For 8 crystals of space group Cmmm, the table gives the formation energy, volume per atom and density. These are calculated values, obtained with PBE in VASP. The mean atomic mass column is read off the formula of each crystal and was not calculated.

```json
[
  {"crystal": "Mo8N5", "formation energy (eV/atom)": -0.297, "volume per atom (Å³)": 11.671, "mean atomic mass (u)": 64, "density (g/cm³)": 9.17},
  {"crystal": "LaGa2Pd", "formation energy (eV/atom)": -0.764, "volume per atom (Å³)": 21.747, "mean atomic mass (u)": 96, "density (g/cm³)": 7.34},
  {"crystal": "Re2MoO9", "formation energy (eV/atom)": -1.669, "volume per atom (Å³)": 15.074, "mean atomic mass (u)": 51, "density (g/cm³)": 5.62},
  {"crystal": "W2SO9", "formation energy (eV/atom)": -1.414, "volume per atom (Å³)": 13.404, "mean atomic mass (u)": 45, "density (g/cm³)": 5.61},
  {"crystal": "Sc2TaNbO8", "formation energy (eV/atom)": -3.107, "volume per atom (Å³)": 12.163, "mean atomic mass (u)": 41, "density (g/cm³)": 5.59},
  {"crystal": "ZnCdH4", "formation energy (eV/atom)": 0.276, "volume per atom (Å³)": 10.345, "mean atomic mass (u)": 30, "density (g/cm³)": 4.86},
  {"crystal": "MnSiO4", "formation energy (eV/atom)": -2.128, "volume per atom (Å³)": 8.771, "mean atomic mass (u)": 25, "density (g/cm³)": 4.64},
  {"crystal": "Li7Ge2", "formation energy (eV/atom)": -0.329, "volume per atom (Å³)": 15.107, "mean atomic mass (u)": 22, "density (g/cm³)": 2.37}
]
```

The density is highest for Mo8N5, at 9.17 g/cm³, and lowest for Li7Ge2, at 2.37 g/cm³. If we compare two crystals, the one with the higher density will in most cases also have the higher mean atomic mass. Mo8N5 and LaGa2Pd go against this. Although Mo8N5 has the higher density of the two (9.17 g/cm³ and 7.34 g/cm³), its mean atomic mass of 64 u is lower than the 96 u of LaGa2Pd. Density is mean atomic mass over volume per atom. In LaGa2Pd the atoms are heavier than in Mo8N5, but they are also spread out more, 21.747 Å³ versus 11.671 Å³ per atom, and that is what makes LaGa2Pd the less dense crystal.